### Table of maximum zone-centre phonon frequency without LO shift, minimum optical phonon frequency and mean nearest-neighbour distance: crystals that contain scandium

For 14 crystals that contain scandium, maximum zone-centre phonon frequency without LO shift, minimum optical phonon frequency and mean nearest-neighbour distance were calculated with PET-MAD-S 1.6+D3(BJ), using UPET 0.3.1. The table gives the results.

| crystal | max. phonon at Γ, no LO shift (cm⁻¹) | min. optical phonon at Γ (cm⁻¹) | mean nearest-neighbour distance (Å) |
|---|---|---|---|
| ScSbI6 (R3) | 208.89 | 41.2 | 2.91 |
| ScBiTe2Se (R3m) | 240.77 | 37.3 | 2.90 |
| ScAg2BiS4 (P2/m) | 288.33 | 35.4 | 2.68 |
| ScCuBr2Cl2 (Cm) | 323.76 | 42.5 | 2.51 |
| YSc2InN4 (C2/m) | 606.49 | 131.1 | 2.27 |
| Sc3InN4 (Cmmm) | 628.47 | 152.8 | 2.24 |
| Sc5InN6 (C2/m) | 664.31 | 139.6 | 2.23 |
| NaScO2 (R-3m) | 540.35 | 183.1 | 2.19 |
| Sc4AlN5 (C2/m) | 678.01 | 218.7 | 2.15 |
| ScAl2InN4 (R-3m) | 756.93 | 127.2 | 2.11 |
| ScAlN2 (R-3m) | 736.08 | 248.6 | 2.10 |
| ScAlInN3 (I4mm) | 739.68 | -145.2 | 2.07 |
| Sc3Ga3WO12 (R3) | 891.69 | 103.3 | 1.92 |
| Sc2GaB3N6 (Cm) | 1232.06 | -101.2 | 1.63 |

Mostly, the maximum zone-centre phonon frequency without LO shift is lower in crystals whose mean nearest-neighbour distance is larger. The tendency does not always hold. For Sc3InN4, the mean nearest-neighbour distance is larger than for NaScO2 (2.24 Å against 2.19 Å), and still its maximum zone-centre phonon frequency without LO shift is higher (628.47 cm⁻¹ against 540.35 cm⁻¹). ScSbI6 has the largest mean nearest-neighbour distance in the table, 2.91 Å. Sc2GaB3N6 has the smallest, 1.63 Å.

Any negative value among the phonon frequencies stands for an imaginary frequency. The structure is then not stable in this form.